This section turns to 8 bismuth-doped crystals, whose change in volume per atom and substitution energy were computed with PBE+D3(BJ) as implemented in VASP 6.6.1 and are listed in the table that follows.

```
crystal      crystal structure                      defect  change in volume (%)  substitution energy (eV)
ZrHf2Se6                 P-3m1  Bi-doped, cell of 36 atoms                  1.12                       4.1
TaSe2                 P6_3/mmc  Bi-doped, cell of 36 atoms                  0.64                       1.7
Hf3Ta2Se4S6               P3m1  Bi-doped, cell of 45 atoms                  0.37                       2.5
VMoSe4                   P-6m2  Bi-doped, cell of 24 atoms                  4.81                       4.9
TaMoTeSe3                 P3m1  Bi-doped, cell of 24 atoms                 -0.74                       0.5
TaWSe3S                   P3m1  Bi-doped, cell of 24 atoms                  4.40                       4.3
NbW2MoS8                  P3m1  Bi-doped, cell of 36 atoms                  3.68                       5.3
ScSbTe2Se                  R3m  Bi-doped, cell of 35 atoms                 -0.60                       1.8
```

Of all the crystals listed, Bi-doped VMoSe4 shows the largest change in volume per atom (4.81 %), while the smallest change in volume per atom belongs to Bi-doped TaMoTeSe3 (-0.74 %). The change in volume per atom and the substitution energy broadly move together in this set, so that crystals with a larger change in volume per atom mostly show a higher substitution energy as well. Bi-doped TaSe2 runs against this tendency: its change in volume per atom of 0.64 % is larger than that of Bi-doped Hf3Ta2Se4S6 (0.37 %), yet its substitution energy, 1.7 eV, is lower than the 2.5 eV found for Bi-doped Hf3Ta2Se4S6.